This table lists lattice parameter b and band gap for 11 crystals of space group P-1. All values were calculated with LDA in CP2K 2026.2. Not every crystal listed here is known to be synthesizable. Some are hypothetical.

| crystal | b (Å) | band gap (eV) |
|---|---|---|
| CoCuP4 | 4.7649 | 0.000 |
| Zn2AsO5 | 5.6642 | 0.000 |
| Si5Pb | 6.5086 | 0.000 |
| MnSb2F12 | 5.3863 | 0.636 |
| YScIn2N4 | 6.5157 | 1.068 |
| NiSb2F12 | 5.2451 | 1.110 |
| Na2ZnSnO4 | 7.0670 | 2.044 |
| Cd3Br4Cl2 | 6.7444 | 2.559 |
| As3H5O10 | 5.6035 | 3.700 |
| AsP2H5O10 | 5.5129 | 4.087 |
| P3H5O10 | 5.4932 | 5.749 |

The lattice parameter b ranges from 4.7649 Å for CoCuP4 to 7.0670 Å for Na2ZnSnO4. The band gaps and the lattice parameters b in this table are not clearly related. The mean lattice parameter b is 5.2570 Å for the 3 crystals that contain phosphorus. For the remaining crystals it is 6.0918 Å.